# Calculated densities of states near the Fermi level for crystals of space group P2_1/m

For 6 crystals of space group P2_1/m, the densities of states near the Fermi level were calculated with LDA using Quantum ESPRESSO, and the results are given below. Structural relaxation had been done earlier with PBEsol, and those structures were used as input. The mean atomic mass required no calculation. It was determined from the formula of each crystal.

| crystal | DOS within 0.2 eV of the Fermi level (states/eV per atom) | mean atomic mass (u) |
|---|---|---|
| Si3Sn | 0.2 | 50.74 |
| Si3C | 0.2 | 24.07 |
| Ni3Te2 | 0.8 | 86.26 |
| Ni2SiGe | 0.3 | 54.53 |
| PtIrSi2 | 0.1 | 110.87 |
| Ti2BC | 0.4 | 29.64 |

At 0.8 states/eV per atom, Ni3Te2 showed the highest density of states near the Fermi level of the table. PtIrSi2 showed the lowest density of states near the Fermi level, at 0.1 states/eV per atom. Comparing density of states near the Fermi level with mean atomic mass for these crystals gave no clear tendency in either direction.